# Elastic constant C44, minimum optical phonon frequency and maximum zone-centre phonon frequency without LO shift for a set of crystals of space group P6_3/mmc

The table below lists the elastic constant C44, minimum optical phonon frequency and maximum zone-centre phonon frequency without LO shift of 9 crystals of space group P6_3/mmc, as calculated with PET-MAD-S 1.6 in UPET.

```
crystal	C44 (GPa)	min. optical phonon at Γ (cm⁻¹)	max. phonon at Γ, no LO shift (cm⁻¹)
GaInS3	39.82	-143	370.1
GaInSe3	28.30	-132	264.0
NaSiPb	19.81	-124	209.6
GaMo2	7.74	-95	276.8
IrRuGe	46.14	-32	265.9
AlW2N	145.43	52	598.8
K2LiAs	13.91	55	272.5
RuWN2	93.56	61	579.7
GaInO3	103.64	88	672.6
```

In general, a higher elastic constant C44 goes together with a higher maximum zone-centre phonon frequency without LO shift in this set, although the relation is not strict. GaInSe3 and GaMo2 illustrate that the relation is not strict: GaInSe3 has the higher elastic constant C44 of the two (28.30 GPa against 7.74 GPa), yet the lower maximum zone-centre phonon frequency without LO shift (264.0 cm⁻¹ against 276.8 cm⁻¹). Among the crystals listed, AlW2N has the highest elastic constant C44, at 145.43 GPa, and GaMo2 the lowest, at 7.74 GPa. Going down the group in the series GaInO3 103.64 GPa, GaInS3 39.82 GPa, GaInSe3 28.30 GPa, the elastic constant C44 falls at each step.

The phonon frequencies are listed in the table. By convention, an imaginary frequency is given as a negative number, and any such frequency shows that the structure is unstable in this form.